## Calculated values: bulk moduli of crystals of two elements

The following 15 crystals of two elements are shown with bulk moduli. The calculations used r2SCAN and were run in the unnamed plane-wave code. The mean atomic mass is fixed by the formula. It is not an output of the calculations.

| crystal | mean atomic mass (u) | bulk modulus (GPa) |
|---|---|---|
| MgSe (P6_3mc) | 51.6 | 50 |
| GaSb (Immm) | 95.7 | 59 |
| Ti3Al (Fm-3m) | 42.6 | 114 |
| Zn8Cu5 (I-43m) | 64.7 | 125 |
| Cu3Ge (P-6m2) | 65.8 | 127 |
| InN (wurtzite) | 64.4 | 140 |
| Co3Ga (P6_3/mmc) | 61.6 | 161 |
| TiCo (CsCl type) | 53.4 | 193 |
| Pt3In (Pm-3m) | 175.0 | 219 |
| LuIr2 (Fd-3m) | 186.5 | 226 |
| NbRu (Cmmm) | 97.0 | 231 |
| MoPt (Pmma) | 145.5 | 295 |
| MoTc3 (Pm-3m) | 96.7 | 302 |
| WRu3 (P6_3/mmc) | 121.8 | 333 |
| MoIr3 (P6_3/mmc) | 168.2 | 364 |

The bulk modulus is highest for MoIr3 (364 GPa) and lowest for MgSe (50 GPa). In general, the higher the bulk modulus, the higher the mean atomic mass. One exception is TiCo against GaSb. TiCo has the higher bulk modulus (193 GPa against 59 GPa), but its mean atomic mass is lower: 53.4 u against 95.7 u.